Calculations with PBEsol in Quantum ESPRESSO supply the net spin moment per atom and density of states near the Fermi level of 12 crystals that contain lanthanum, which the following table sets side by side. Unlike the other columns, the mean atomic mass needs no calculation beyond the formula itself.

```
crystal     structure  net moment per atom (μB)  mean atomic mass (u)  DOS within 0.2 eV of the Fermi level (states/eV per atom)
La2NiGeO6      P4/mmm                      0.05                  50.5                                                       0.14
La2NiSnO6      P4/mmm                      0.06                  55.1                                                       0.16
La2NiSiO6      P4/mmm                      0.05                  46.1                                                       0.16
La2FeSiO6      P4/mmm                      0.27                  45.8                                                       0.21
SrLaFe2O6      P4/mmm                      0.64                  43.4                                                       0.31
Ba2LaIrO6         R-3                      0.20                  70.2                                                       0.35
KLaRuSnO6       F-43m                      0.20                  49.4                                                       0.41
La2VCoO6       P4/mmm                      0.18                  48.4                                                       0.50
La2AlFeSe6      Fm-3m                      0.25                  83.4                                                       0.63
La2Co3           Cmce                      0.39                  90.9                                                       0.96
LaNi5          P6/mmm                      0.23                  72.1                                                       0.99
LaScFe4         F-43m                      1.19                  67.9                                                       1.05
```

Where the net spin moment per atom is larger, the density of states near the Fermi level tends to be higher too. With a net spin moment per atom of 0.27 μB, La2FeSiO6 outranks La2VCoO6 at 0.18 μB. Its density of states near the Fermi level, however, comes out lower: 0.21 states/eV per atom for La2FeSiO6 against 0.50 states/eV per atom for La2VCoO6. Among the crystals, 4 contain iron. Their mean net spin moment per atom is 0.59 μB, against 0.17 μB for all the others.